For 7 films with (11-20) faces, the table gives the surface energy, mean nearest-neighbour distance and work function obtained from PBEsol calculations in VASP.

```
crystal            crystal structure   film  surface energy (J/m²)  mean nearest-neighbour distance (Å)  work function (eV)
AgPt(11-20)                     R-3m  6.9 Å                    1.8                                 2.68                4.56
MnTe(11-20)                 wurtzite  6.6 Å                    0.4                                 2.65                4.72
Mg2ZnNiSn2(11-20)                R3m  6.5 Å                    1.0                                 2.60                4.16
TiTaSi2(11-20)                 P-6m2  7.3 Å                    2.1                                 2.58                3.59
MoAs(11-20)                 P6_3/mmc  5.0 Å                    1.8                                 2.45                4.44
MoN(11-20)                   WC type  8.5 Å                    2.2                                 2.11                4.39
Ti2CN(11-20)                    R-3m  4.5 Å                    3.6                                 2.07                3.87
```

Of all entries, Ti2CN(11-20) shows the highest surface energy and MnTe(11-20) the lowest, with 3.6 J/m² and 0.4 J/m² respectively. The mean nearest-neighbour distance and the surface energy tend to move in opposite directions: crystals with a larger mean nearest-neighbour distance mostly show a lower surface energy. With a mean nearest-neighbour distance of 2.68 Å, AgPt(11-20) exceeds Mg2ZnNiSn2(11-20) (2.60 Å) in this respect, yet the surface energy of AgPt(11-20), 1.8 J/m², is higher than that of Mg2ZnNiSn2(11-20), 1.0 J/m².